# Crystals of space group P2_13 compared by lattice parameter a, Young's modulus, maximum zone-centre phonon frequency without LO shift and minimum optical phonon frequency

The following values of the lattice parameter a, Young's modulus, maximum zone-centre phonon frequency without LO shift and minimum optical phonon frequency refer to 16 crystals of space group P2_13 and were obtained from PBEsol calculations performed with VASP 6.6.1.

| crystal | a (Å) | Young's modulus (GPa) | max. phonon at Γ, no LO shift (cm⁻¹) | min. optical phonon at Γ (cm⁻¹) |
|---|---|---|---|---|
| FeSi | 4.41 | 371.2 | 481.50 | 213 |
| TcSi | 4.73 | 296.4 | 439.32 | 164 |
| CoAsS | 5.50 | 285.3 | 392.06 | 159 |
| IrAsSe | 5.94 | 264.4 | 278.33 | 117 |
| IrSi | 4.73 | 252.4 | 356.46 | 117 |
| AlCo | 4.55 | 235.0 | 418.42 | 141 |
| CoSbS | 5.75 | 226.9 | 350.24 | 113 |
| OsSi | 4.75 | 225.2 | 477.76 | 119 |
| AlRu | 4.79 | 222.2 | 406.82 | 118 |
| GaRh | 4.81 | 199.3 | 261.97 | 111 |
| NiAsS | 5.61 | 173.9 | 329.08 | 120 |
| GaPt | 4.90 | 166.1 | 228.83 | 73 |
| HfSO | 5.63 | 163.4 | 605.88 | 105 |
| NiBiSe | 6.15 | 119.1 | 206.62 | 65 |
| PdSbS | 6.16 | 103.5 | 278.30 | 75 |
| PtBiSe | 6.45 | 97.3 | 176.88 | 49 |

The Young's modulus ranges from 97.3 GPa for PtBiSe to 371.2 GPa for FeSi. In general, a higher Young's modulus goes together with a higher minimum optical phonon frequency in this set, although the relation is not strict. An exception is CoSbS compared with NiAsS: its Young's modulus is higher, 226.9 GPa against 173.9 GPa, yet its minimum optical phonon frequency, 113 cm⁻¹, is lower than the 120 cm⁻¹ of NiAsS. Separating the 4 crystals that contain silicon from the others gives mean Young's modulus values of 286.3 GPa and 188.0 GPa respectively.